**Lattice parameters a for crystals of the CsCl type**

This table holds calculated lattice parameters a for 8 crystals of the CsCl type. The method was BLYP+D3(BJ), and the program was the unnamed code. Mean atomic mass comes from the formula, not from the calculations.

\begin{tabular}{lrr}
\hline
crystal & mean atomic mass (u) & a (Å) \\
\hline
PbTe & 167.4 & 4.0778 \\
LiPb & 107.1 & 3.4533 \\
HfPd & 142.5 & 3.2879 \\
TiPd & 77.1 & 3.1129 \\
AlIr & 109.6 & 2.9778 \\
TiNi & 53.3 & 2.9454 \\
TiCo & 53.4 & 2.9184 \\
AlNi & 42.8 & 2.8349 \\
\hline
\end{tabular}

A larger lattice parameter a usually goes with a higher mean atomic mass in this table. LiPb goes against this. Its lattice parameter a is larger than that of HfPd (3.4533 Å against 3.2879 Å). Yet its mean atomic mass is lower (107.1 u against 142.5 u). Lattice parameter a: 2.9778 Å for AlIr, 2.9454 Å for TiNi. Mean atomic mass: 109.6 u and 53.3 u. Close in the first, clearly apart in the second. The lattice parameter a is largest for PbTe and smallest for AlNi. The two values are 4.0778 Å and 2.8349 Å.